We calculate the maximum atomic spin moment and gap between filled and empty levels of 12 point defects in crystals that contain silicon with PBE in VASP and collect the values in the table below.

```json
[
  {"crystal": "Si2GeO6", "crystal structure": "C2", "defect": "4.17% N", "max. spin moment of an atom (μB)": 0.564, "gap between filled and empty levels (eV)": 1.1},
  {"crystal": "Si2Ge3SnN8", "crystal structure": "Pm", "defect": "6.25% C", "max. spin moment of an atom (μB)": 0.362, "gap between filled and empty levels (eV)": 0.5},
  {"crystal": "TiSiN2O", "crystal structure": "Cc", "defect": "N vacancy (next to 2 Si and 1 Ti), cell of 29 atoms", "max. spin moment of an atom (μB)": 0.387, "gap between filled and empty levels (eV)": 0.4},
  {"crystal": "Zn2SiO4", "crystal structure": "I-42d", "defect": "Ag-doped, cell of 28 atoms", "max. spin moment of an atom (μB)": 0.386, "gap between filled and empty levels (eV)": 0.3},
  {"crystal": "SiGeO4", "crystal structure": "P2_1", "defect": "B-doped, cell of 24 atoms", "max. spin moment of an atom (μB)": 0.260, "gap between filled and empty levels (eV)": 0.2},
  {"crystal": "SiO2", "crystal structure": "C2", "defect": "12.5% Ag", "max. spin moment of an atom (μB)": 0.161, "gap between filled and empty levels (eV)": 0.1},
  {"crystal": "Mg4Si3SnN8", "crystal structure": "C2", "defect": "Al-doped, cell of 32 atoms", "max. spin moment of an atom (μB)": 0.077, "gap between filled and empty levels (eV)": 0.0},
  {"crystal": "Mg2SiGeO6", "crystal structure": "R3", "defect": "In-doped, cell of 40 atoms", "max. spin moment of an atom (μB)": 0.076, "gap between filled and empty levels (eV)": 0.0},
  {"crystal": "Mg2TiSiO6", "crystal structure": "R3", "defect": "Ti vacancy, cell of 39 atoms", "max. spin moment of an atom (μB)": 0.498, "gap between filled and empty levels (eV)": 0.0},
  {"crystal": "Si3Ge2SnN8", "crystal structure": "C2", "defect": "Ga-doped, cell of 28 atoms", "max. spin moment of an atom (μB)": 0.166, "gap between filled and empty levels (eV)": 0.0},
  {"crystal": "LuScSi2O7", "crystal structure": "C2", "defect": "Cd-doped, cell of 44 atoms", "max. spin moment of an atom (μB)": 0.118, "gap between filled and empty levels (eV)": 0.0},
  {"crystal": "Hf3Si3N8", "crystal structure": "R3", "defect": "N vacancy (next to 3 Si), cell of 27 atoms", "max. spin moment of an atom (μB)": 0.074, "gap between filled and empty levels (eV)": 0.0}
]
```

The N vacancy in Hf3Si3N8 shows the smallest maximum atomic spin moment, 0.074 μB, and Si2GeO6 with 4.17% N the largest, 0.564 μB. In most pairs of crystals, the one with the larger gap between filled and empty levels also has the larger maximum atomic spin moment. Compare B-doped SiGeO4 with the Ti vacancy in Mg2TiSiO6: B-doped SiGeO4 has the larger gap between filled and empty levels (0.2 eV versus 0.0 eV) but the smaller maximum atomic spin moment (0.260 μB versus 0.498 μB).